### Calculated elastic constant C12 and maximum zone-centre phonon frequency without LO shift for crystals that contain selenium

The following data cover 11 crystals that contain selenium. For each, the table gives the elastic constant C12 and maximum zone-centre phonon frequency without LO shift, calculated with PBE in VASP.

| crystal | structure | C12 (GPa) | max. phonon at Γ, no LO shift (cm⁻¹) |
|---|---|---|---|
| Na8SeS3 | Pm-3m | 14.96 | 242.0 |
| NaLiSe | half-Heusler | 15.56 | 235.2 |
| Ga2CdSe4 | I-4 | 20.13 | 239.7 |
| BaAg2Se2 | I4/mmm | 24.85 | 154.3 |
| Zn5TeSe2S2 | I-4m2 | 26.67 | 289.9 |
| Sr3Se2S | P-6m2 | 27.27 | 256.4 |
| MgHg2Te2Se | P3m1 | 28.34 | 274.6 |
| MgSe | rock salt | 34.16 | 174.1 |
| Ca2GaCuSe4 | I-42m | 37.59 | 230.7 |
| MgZnCd2Se4 | I-4 | 40.80 | 275.8 |
| GeSnSeS | P4/mmm | 56.49 | 137.6 |

The maximum zone-centre phonon frequency without LO shift ranges from 137.6 cm⁻¹ for GeSnSeS to 289.9 cm⁻¹ for Zn5TeSe2S2. In this table the maximum zone-centre phonon frequency without LO shift and the elastic constant C12 show no clear relation to each other. Although the maximum zone-centre phonon frequency without LO shift of NaLiSe (235.2 cm⁻¹) is close to that of Ca2GaCuSe4 (230.7 cm⁻¹), their elastic constants C12 are well apart, at 15.56 GPa and 37.59 GPa.